Table of Young's modulus and isotopically pure lattice thermal conductivity at 300 K for crystals that contain zinc

The table lists the Young's modulus and isotopically pure lattice thermal conductivity at 300 K of 10 crystals that contain zinc, calculated with PET-MAD-S 1.6 in UPET.

| crystal | structure | Young's modulus (GPa) | lattice thermal conductivity at 300 K, single isotopes (W/(m K)) |
|---|---|---|---|
| Zn3Hg3Se2S4 | P3m1 | 54 | 1.29 |
| ZnHgS2 | P3m1 | 55 | 1.58 |
| ZnTlF3 | cubic perovskite | 85 | 2.14 |
| LiZnSb | half-Heusler | 74 | 5.63 |
| ZnGeN2 | R-3m | 266 | 5.87 |
| Cu2ZnSnS4 | I-42m | 77 | 7.72 |
| MgZnSe2 | P3m1 | 57 | 16.03 |
| Zn4SeS3 | P-43m | 86 | 22.21 |
| MgZn4O5 | I-4m2 | 114 | 38.57 |
| MgZnO2 | P-4m2 | 121 | 44.79 |

At 44.79 W/(m K), the isotopically pure lattice thermal conductivity at 300 K of MgZnO2 is the highest in the table. At 1.29 W/(m K), that of Zn3Hg3Se2S4 is the lowest. In most cases, a crystal with a higher isotopically pure lattice thermal conductivity at 300 K also has a higher Young's modulus. Compare MgZnSe2 and ZnTlF3: the isotopically pure lattice thermal conductivity at 300 K of MgZnSe2 is higher (16.03 W/(m K) against 2.14 W/(m K)), but its Young's modulus is lower (57 GPa against 85 GPa). Crystals that contain magnesium (3 in the table) average 33.13 W/(m K) in isotopically pure lattice thermal conductivity at 300 K, the rest 6.63 W/(m K).